## Densities of states near the Fermi level of crystals of three elements

This table covers 13 crystals of three elements. It gives their densities of states near the Fermi level, calculated with PBEsol. The program was GPAW. The mass column needs no calculation. The formula fixes it.

```
crystal,structure,DOS within 0.2 eV of the Fermi level (states/eV per atom),mean atomic mass (u)
CaTa2Pb2,P4/nmm,1.39,163.3
NbCrC,P4/nmm,0.55,52.3
MnGa2Hg2,Fmmm,0.52,119.1
Hg2SeS,P4/nmm,0.49,128.1
NbCd2C2,Imm2,0.49,68.3
Na6ZnCd2,C2/m,0.48,47.6
SrHfBr2,P-3m1,0.46,106.5
NaLi2Pb,Heusler,0.42,61.0
ZnNiSn2,P-3m1,0.38,90.4
VMnC2,P-6m2,0.33,32.5
HfGaNi,P-62m,0.32,102.3
Ag6SiSb,Pmm2,0.25,99.6
Cd2TeS,Cm,0.19,96.1
```

No consistent relation between the density of states near the Fermi level and the mean atomic mass appears in this set.